I ran HSE06 calculations in VASP on 13 crystals that contain arsenic, and the table below collects their minimum direct gaps. I used structures that had already been relaxed with r2SCAN. Unlike the other columns, the mean atomic mass follows from the formula alone. A calculation like this cannot tell me whether all of these crystals can be made. Some of them are known only on paper.

| crystal | structure | minimum direct gap (eV) | mean atomic mass (u) |
|---|---|---|---|
| TaNb2AsO10 | Amm2 | 4.59 | 42.98 |
| Al6As5P | P3m1 | 2.55 | 47.29 |
| LiMgAs | half-Heusler | 2.53 | 35.39 |
| Al5GaAs6 | P3m1 | 2.19 | 54.51 |
| Ga3AsP2 | P-4m2 | 2.15 | 57.67 |
| B3Sb2As | P3m1 | 1.77 | 58.48 |
| AlB2As3 | P3m1 | 1.64 | 45.56 |
| AlB2AsP2 | I-4m2 | 1.48 | 30.91 |
| LuPb2AsO6 | P4/mmm | 1.22 | 76.03 |
| Al2In4As5P | P3m1 | 1.13 | 76.57 |
| Ca2Mg4Bi3As | P3m1 | 1.04 | 87.92 |
| RhAs2 | P2_1/c | 0.77 | 84.25 |
| In5As4P | R3m | 0.53 | 90.48 |

As a rule, the mean atomic mass is lower where the minimum direct gap is larger, with some exceptions. Compare Al6As5P with AlB2AsP2: Al6As5P has the larger minimum direct gap (2.55 eV versus 1.48 eV), but a mean atomic mass (47.29 u) that is higher than that of AlB2AsP2 (30.91 u). I find another exception in Al5GaAs6 and AlB2As3: Al5GaAs6 has the larger minimum direct gap of the two (2.19 eV versus 1.64 eV) and still shows a higher mean atomic mass (54.51 u versus 45.56 u). For minimum direct gap, the range runs from 0.53 eV for In5As4P up to 4.59 eV for TaNb2AsO10.